# Change in volume per atom and distance to the site's neighbours of antimony-doped crystals that contain tellurium

Data: change in volume per atom and distance to the site's neighbours of 14 antimony-doped crystals that contain tellurium, each value calculated in the unnamed plane-wave code with r2SCAN.

| crystal | crystal structure | defect | change in volume (%) | mean distance to neighbours (Å) |
|---|---|---|---|---|
| Bi2TeO2 | I4/mmm | Sb-doped, cell of 25 atoms | 0.791 | 3.753 |
| BaTe | rock salt | Sb-doped, cell of 32 atoms | 0.110 | 3.547 |
| In2CdTe4 | I-4 | Sb-doped, cell of 35 atoms | 1.208 | 3.014 |
| BaYAgTe3 | Cmcm | Sb-doped, cell of 36 atoms | -0.303 | 2.977 |
| Te | P3_221 | Sb-doped, cell of 27 atoms | -1.287 | 2.902 |
| In3AgP2Te2 | P-4m2 | Sb-doped, cell of 32 atoms | 1.327 | 2.844 |
| In2GeTe | I-42d | Sb-doped, cell of 32 atoms | 2.161 | 2.835 |
| Mg4TeS3 | Pm | Sb-doped, cell of 32 atoms | -0.050 | 2.790 |
| MgHg3Te4 | I-42m | Sb-doped, cell of 32 atoms | -0.295 | 2.749 |
| Cd2Hg3Te3Se2 | Cm | Sb-doped, cell of 30 atoms | 0.860 | 2.744 |
| HgTe | P3_221 | Sb-doped, +2.25% biaxial strain in the (0001) plane, cell of 24 atoms | -1.163 | 2.710 |
| ZnAg2SiTe4 | I-4 | Sb-doped, cell of 40 atoms | -0.196 | 2.640 |
| Zn3Cd2Te2S3 | R3m | Sb-doped, cell of 40 atoms | -0.248 | 2.627 |
| SrGa2Te2Se2 | Cccm | Sb-doped, cell of 28 atoms | 1.012 | 2.625 |

The distance to the site's neighbours does not follow the change in volume per atom in any evident way in this table. The largest distance to the site's neighbours belongs to Sb-doped Bi2TeO2 (3.753 Å), the smallest distance to the site's neighbours to Sb-doped SrGa2Te2Se2 (2.625 Å).